# Crystals of space group I4/mmm: computed mean nearest-neighbour distance, density, formation energy and maximum atomic spin moment

For 9 crystals of space group I4/mmm, the mean nearest-neighbour distance, density, formation energy and maximum atomic spin moment were obtained from HSE06 calculations carried out in the unnamed code, and the results are compiled below.

| crystal | mean nearest-neighbour distance (Å) | density (g/cm³) | formation energy (eV/atom) | max. spin moment of an atom (μB) |
|---|---|---|---|---|
| Ba2Fe2Se2Br2O | 2.769 | 5.56 | −1.6110 | 3.6 |
| Ba2Fe2Se2Cl2O | 2.690 | 5.17 | −1.8021 | 3.6 |
| Ba2Fe2Se2OF2 | 2.478 | 5.70 | −2.3811 | 3.5 |
| Ba2Fe2H2Se2O | 2.478 | 5.42 | −1.2382 | 3.5 |
| Sc2Zn4FeGe2 | 2.633 | 5.86 | −0.3607 | 2.9 |
| CoPd8 | 2.715 | 11.37 | −0.2064 | 2.6 |
| Co2NiPt5 | 2.705 | 16.79 | −0.4277 | 2.5 |
| La2NiO4 | 2.126 | 7.10 | −2.9129 | 1.7 |
| Y2NiO4 | 2.027 | 6.00 | −2.8667 | 1.6 |

As a general tendency, crystals whose density is higher have a smaller maximum atomic spin moment. An exception is provided by CoPd8 and Y2NiO4: CoPd8 has the higher density (11.37 g/cm³ against 6.00 g/cm³), yet its maximum atomic spin moment is larger (2.6 μB against 1.6 μB). The 6 crystals that contain oxygen show a mean density of 5.83 g/cm³, compared with 11.34 g/cm³ for the remaining ones. With 16.79 g/cm³, the density of Co2NiPt5 is the highest in the set. The lowest density, 5.17 g/cm³, is calculated for Ba2Fe2Se2Cl2O.